The table below gathers 10 point defects in crystals that contain germanium and gives their maximum gap near the Fermi level and distance to the site's neighbours, all calculated with PBEsol in the unnamed plane-wave code.

```json
[
  {"crystal": "GeSb2Te4", "crystal structure": "–", "defect": "Si-doped, sheet, cell of 28 atoms", "max. gap near the Fermi level (eV)": 0.49, "mean distance to neighbours (Å)": 2.905},
  {"crystal": "CdCu2GeSe4", "crystal structure": "I-42m", "defect": "Al-doped, cell of 32 atoms", "max. gap near the Fermi level (eV)": 0.26, "mean distance to neighbours (Å)": 2.401},
  {"crystal": "GeSnO4", "crystal structure": "P2/c", "defect": "Cl-doped, cell of 24 atoms", "max. gap near the Fermi level (eV)": 0.75, "mean distance to neighbours (Å)": 2.372},
  {"crystal": "MgTiGeO5", "crystal structure": "Amm2", "defect": "Au-doped, cell of 48 atoms", "max. gap near the Fermi level (eV)": 1.44, "mean distance to neighbours (Å)": 2.297},
  {"crystal": "InGeTe3", "crystal structure": "–", "defect": "4.17% P, sheet", "max. gap near the Fermi level (eV)": 0.91, "mean distance to neighbours (Å)": 2.294},
  {"crystal": "MgGeN2", "crystal structure": "R-3m", "defect": "C-doped, cell of 28 atoms", "max. gap near the Fermi level (eV)": 1.80, "mean distance to neighbours (Å)": 2.146},
  {"crystal": "MgGa2GeN4", "crystal structure": "I-4", "defect": "Zn-doped, cell of 40 atoms", "max. gap near the Fermi level (eV)": 1.75, "mean distance to neighbours (Å)": 1.997},
  {"crystal": "CaGe2O5", "crystal structure": "Pbam", "defect": "Ga-doped, cell of 32 atoms", "max. gap near the Fermi level (eV)": 2.91, "mean distance to neighbours (Å)": 1.921},
  {"crystal": "In2Ge2O7", "crystal structure": "Fd-3m", "defect": "Si-doped, cell of 44 atoms", "max. gap near the Fermi level (eV)": 1.32, "mean distance to neighbours (Å)": 1.802},
  {"crystal": "Al2SiGeO7", "crystal structure": "Cm", "defect": "7.14% F", "max. gap near the Fermi level (eV)": 1.82, "mean distance to neighbours (Å)": 1.719}
]
```

As a rule, crystals with a larger distance to the site's neighbours here have a smaller maximum gap near the Fermi level, though the pattern is not without exceptions. C-doped MgGeN2 and Si-doped In2Ge2O7 go against the tendency: C-doped MgGeN2 has the larger distance to the site's neighbours of the two (2.146 Å against 1.802 Å), while its maximum gap near the Fermi level is larger (1.80 eV against 1.32 eV). At one end of the range stands Ga-doped CaGe2O5, whose maximum gap near the Fermi level of 2.91 eV is the largest here. At the other end is Al-doped CdCu2GeSe4, with 0.26 eV.